# Calculated density of states near the Fermi level and work function of films with (110) faces

We calculated the density of states near the Fermi level and work function of 11 films with (110) faces with PW91 as implemented in SIESTA 5.4.2, and the table that follows reports the values obtained. As a preliminary step, the crystal structures had been relaxed with PBE, and these structures were then used unchanged.

```
crystal        crystal structure    film  DOS within 0.2 eV of the Fermi level (states/eV per atom)  work function (eV)
LaNiSi(110)               I4_1md   5.9 Å                                                      0.835                2.91
HfTiSi2(110)              P2_1/m   9.0 Å                                                      0.717                3.09
Ti2CN(110)                P4/mmm   4.3 Å                                                      0.388                3.14
HfCo(110)              CsCl type   8.9 Å                                                      0.705                3.62
LiInCdNi(110)              F-43m   6.8 Å                                                      0.508                3.79
ZrTiC2(110)               P4/mmm  11.4 Å                                                      0.210                3.97
Mo(110)                      bcc   4.5 Å                                                      1.040                4.08
TiMoSi4(110)                F222   6.1 Å                                                      0.607                4.10
MnAlAu2(110)             Heusler   9.0 Å                                                      0.450                4.44
FeCoPd2(110)                Pmmm   6.6 Å                                                      1.018                4.72
RuSi(110)              CsCl type   8.3 Å                                                      0.423                4.77
```

Of all the crystals listed, Mo(110) shows the highest density of states near the Fermi level (1.040 states/eV per atom) and ZrTiC2(110) the lowest (0.210 states/eV per atom). Across this table, the work function and the density of states near the Fermi level show no clear relation to each other.

Averaged over the 4 crystals that contain titanium, the density of states near the Fermi level comes to 0.480 states/eV per atom, compared with 0.711 states/eV per atom for the others. For FeCoPd2(110) the work function is 4.72 eV and for RuSi(110) it is 4.77 eV, so the two hardly differ, yet the density of states near the Fermi level amounts to 1.018 states/eV per atom in the first case and 0.423 states/eV per atom in the second.